For 7 crystals of space group Fm-3m that contain magnesium, the density, formation energy, volume per atom and band gap listed here were calculated with PBEsol, using Quantum ESPRESSO 7.5.

```json
[
  {"crystal": "Mg2CuAuF6", "density (g/cm³)": 5.9, "formation energy (eV/atom)": -2.1472, "volume per atom (Å³)": 11.847, "band gap (eV)": 0.00},
  {"crystal": "Li6MgF8", "density (g/cm³)": 2.7, "formation energy (eV/atom)": -3.0446, "volume per atom (Å³)": 9.063, "band gap (eV)": 8.39},
  {"crystal": "MgSc6CdC2", "density (g/cm³)": 3.8, "formation energy (eV/atom)": -0.4165, "volume per atom (Å³)": 18.718, "band gap (eV)": 0.00},
  {"crystal": "Li6MgI8", "density (g/cm³)": 4.4, "formation energy (eV/atom)": -1.3615, "volume per atom (Å³)": 27.446, "band gap (eV)": 3.41},
  {"crystal": "Li6MgCl8", "density (g/cm³)": 2.2, "formation energy (eV/atom)": -1.8992, "volume per atom (Å³)": 17.535, "band gap (eV)": 6.03},
  {"crystal": "LaMg3", "density (g/cm³)": 3.4, "formation energy (eV/atom)": -0.1282, "volume per atom (Å³)": 25.632, "band gap (eV)": 0.00},
  {"crystal": "Li6MgBr8", "density (g/cm³)": 3.7, "formation energy (eV/atom)": -1.6799, "volume per atom (Å³)": 21.236, "band gap (eV)": 4.68}
]
```

- Averaged over the 4 crystals that contain lithium, the band gap comes to 5.63 eV, while the others average 0.00 eV.
- Where the density is higher, the band gap is usually smaller.
- Against this tendency, Li6MgI8 has a higher density than LaMg3 (4.4 g/cm³ against 3.4 g/cm³) but a larger band gap (3.41 eV against 0.00 eV).

Measured band gaps are usually larger than those calculated with PBEsol.